Computed values: electron affinity, ionisation energy and minimum direct gap of films that contain oxygen

The table covers 11 films that contain oxygen. Its columns give the electron affinity, ionisation energy and minimum direct gap, computed with PBE in VASP. The structures were relaxed beforehand with r2SCAN.

| crystal | crystal structure | film | electron affinity (eV) | ionisation energy (eV) | minimum direct gap (eV) |
|---|---|---|---|---|---|
| MgSb2O6(100) | P4_2/mnm | 9.4 Å | 6.3 | 8.2 | 1.856 |
| NaNO2(010) | Imm2 | 13.6 Å | 4.4 | 6.3 | 1.960 |
| TiO2(110) | P4_2/mnm | 13.0 Å | 5.2 | 7.3 | 2.101 |
| GeO2(100) | Pbcn | 6.5 Å | 6.3 | 8.4 | 2.268 |
| Nb2O5(010) | Pmmn | 6.4 Å | 3.9 | 5.8 | 2.805 |
| ZrO2(100) | P4_2/nmc | 7.2 Å | 2.4 | 5.9 | 3.520 |
| Li3Al2GaO6(010) | C2/m | 12.8 Å | 2.4 | 6.0 | 3.522 |
| SiO2(0001) | P3_221 | 7.3 Å | 4.7 | 8.4 | 3.770 |
| Sc2O3(0001) | P-3m1 | 5.6 Å | 3.1 | 7.0 | 3.919 |
| ZrSiO4(110) | I4_1/amd | 9.4 Å | 3.5 | 7.8 | 4.371 |
| KClO3(11-20) | R3m | 11.4 Å | 1.1 | 6.5 | 5.386 |

Here electron affinity and minimum direct gap mostly move in opposite directions. A larger electron affinity usually comes with a smaller minimum direct gap. ZrSiO4(110) is an exception. Its electron affinity is larger than that of ZrO2(100) (3.5 eV against 2.4 eV). Yet its minimum direct gap is larger: 4.371 eV against 3.520 eV. Another counter-example is GeO2(100) compared with NaNO2(010). The larger electron affinity belongs to GeO2(100), with 6.3 eV against 4.4 eV. Even so, GeO2(100) has a minimum direct gap of 2.268 eV, which is larger than the 1.960 eV of NaNO2(010).